### Computed maximum atomic spin moments across crystals of space group C2/m that contain platinum

For this table we calculated the maximum atomic spin moments of 7 crystals of space group C2/m that contain platinum, using r2SCAN as implemented in the unnamed code. The geometries going into these calculations come from a prior relaxation with PBEsol. Mean atomic masses are taken from the formulas and are not part of the calculated output.

| crystal | max. spin moment of an atom (μB) | mean atomic mass (u) |
|---|---|---|
| CoPt2Rh | 2.23 | 138.0 |
| Ni8Pd3Pt | 0.94 | 82.0 |
| Mn3Ni8Pt | 3.52 | 69.1 |
| NiPt2Ir2 | 0.83 | 166.7 |
| Co3Ni8Pt | 1.98 | 70.1 |
| Fe3Ni8Pt | 3.20 | 69.3 |
| Ni7Pt | 0.85 | 75.7 |

Crystals with a higher mean atomic mass tend to have a smaller maximum atomic spin moment, though not in every case. One exception is CoPt2Rh. Its mean atomic mass is higher than that of Ni7Pt (138.0 u against 75.7 u), yet its maximum atomic spin moment is larger (2.23 μB against 0.85 μB). Of all entries, NiPt2Ir2 has the smallest maximum atomic spin moment and Mn3Ni8Pt the largest, at 0.83 μB and 3.52 μB respectively. Similar mean atomic mass does not guarantee similar maximum atomic spin moment: Mn3Ni8Pt has 69.1 u and 3.52 μB, while Co3Ni8Pt has 70.1 u and 1.98 μB.